What follows is a set of 8 crystals of space group Imma that contain copper, with the formation energy, lattice parameter b and volume per atom of each worked out by calculation with r2SCAN in the unnamed code.

```
crystal     formation energy (eV/atom)  b (Å)  volume per atom (Å³)
BaCu2PbTe4                     −0.6392  6.846                30.315
YCu2                           −0.2579  6.848                17.640
Y2Cu2SeSO2                     −2.2259  5.452                15.774
TiAlCu                         −0.3991  5.079                14.471
TaAlCu                         −0.3231  5.047                14.316
AlCuMo                         −0.2037  4.990                13.451
AlCuW                          −0.1243  4.955                13.332
TiCoCu                         −0.0603  4.820                12.495
```

Where the lattice parameter b is larger, the volume per atom is usually larger as well. One pair that breaks the pattern is YCu2 and BaCu2PbTe4. Although YCu2 has a larger lattice parameter b (6.848 Å, compared with 6.846 Å for BaCu2PbTe4), its volume per atom is smaller (17.640 Å³, compared with 30.315 Å³). The lattice parameter b of BaCu2PbTe4 (6.846 Å) is close to that of YCu2 (6.848 Å), but the volume per atom is not: 30.315 Å³ for BaCu2PbTe4, 17.640 Å³ for YCu2.